Calculations with MEAM, performed in LAMMPS, yield the mean nearest-neighbour distance and surface energy of the 10 films with (110) faces listed below.

```
crystal     crystal structure    film  mean nearest-neighbour distance (Å)  surface energy (J/m²)
LiMg(110)           CsCl type   9.7 Å                                3.037                    0.6
AlNi(110)           CsCl type  10.2 Å                                2.490                    1.7
AlCo(110)           CsCl type   8.1 Å                                2.406                    1.8
FePd(110)              P4/mmm   9.6 Å                                2.630                    2.1
Co2Pd(110)             I4/mmm   5.5 Å                                2.468                    2.2
Ni(110)                   fcc  13.5 Å                                2.460                    2.2
TiCo(110)           CsCl type   4.2 Å                                2.490                    2.5
AlN(110)            rock salt  22.9 Å                                2.023                    2.7
Rh(110)                   fcc   4.0 Å                                2.687                    2.8
W(110)                    bcc  11.2 Å                                2.696                    3.4
```

With respect to the mean nearest-neighbour distance, the extremes are LiMg(110) at 3.037 Å and AlN(110) at 2.023 Å. For the crystals in the table, the mean nearest-neighbour distance does not follow the surface energy in any evident way.